### Selected films with (110) faces: calculated surface energy and mean nearest-neighbour distance

The 6 films with (110) faces below are listed with their surface energy and mean nearest-neighbour distance, computed by PET-MAD-S 1.6 in UPET.

| crystal | crystal structure | film | surface energy (J/m²) | mean nearest-neighbour distance (Å) |
|---|---|---|---|---|
| Ga2AsN(110) | C2/m | 10.2 Å | 0.880 | 1.93 |
| ZrHfO4(110) | I4_1/a | 7.2 Å | 1.234 | 2.02 |
| CuSe(110) | zinc blende | 3.8 Å | 0.458 | 2.27 |
| InAs(110) | zinc blende | 8.5 Å | 0.563 | 2.62 |
| Zr2Cu(110) | I4/mmm | 9.0 Å | 1.871 | 2.75 |
| Li2AgPb(110) | F-43m | 9.4 Å | 0.609 | 2.78 |

Sorting by mean nearest-neighbour distance does not bring the values of surface energy into any recognizable order. Zr2Cu(110) has the highest surface energy in the table, 1.871 J/m². The lowest is that of CuSe(110), 0.458 J/m². Although Zr2Cu(110) and Li2AgPb(110) nearly agree in mean nearest-neighbour distance, at 2.75 Å and 2.78 Å, their values of surface energy are distinct: 1.871 J/m² and 0.609 J/m².